# Calculated density of states near the Fermi level, degree of spin polarisation near the Fermi level and maximum atomic spin moment of crystals of space group P-3m1 that contain oxygen

We calculate the density of states near the Fermi level, degree of spin polarisation near the Fermi level and maximum atomic spin moment of 7 crystals of space group P-3m1 that contain oxygen with PBEsol, using the unnamed code, and collect the results in the table below. You do not need a calculation for the mean atomic mass, since the formula already gives it.

```
crystal	DOS within 0.2 eV of the Fermi level (states/eV per atom)	degree of spin polarisation (%)	mean atomic mass (u)	max. spin moment of an atom (μB)
Sr2CrGeO6	0.485	100	39.6	1.60
CrAg2O2	0.508	88	59.9	2.30
Hf2VO6	0.326	100	56.0	0.88
CdCu2SnO4	0.434	34	52.8	0.17
LaYFe2O6	0.485	13	43.5	3.00
LaYV2O6	0.450	63	42.6	1.28
Pr2SeO2	2.608	100	78.6	1.82
```

Of all entries, Pr2SeO2 shows the highest density of states near the Fermi level (2.608 states/eV per atom) and Hf2VO6 the lowest (0.326 states/eV per atom). Sort the table by maximum atomic spin moment, and the density of states near the Fermi level mostly increases along with it. LaYFe2O6 and Pr2SeO2 go against the tendency. The maximum atomic spin moment of LaYFe2O6 is larger (3.00 μB, compared with 1.82 μB), and still its density of states near the Fermi level is lower: 0.485 states/eV per atom compared with 2.608 states/eV per atom.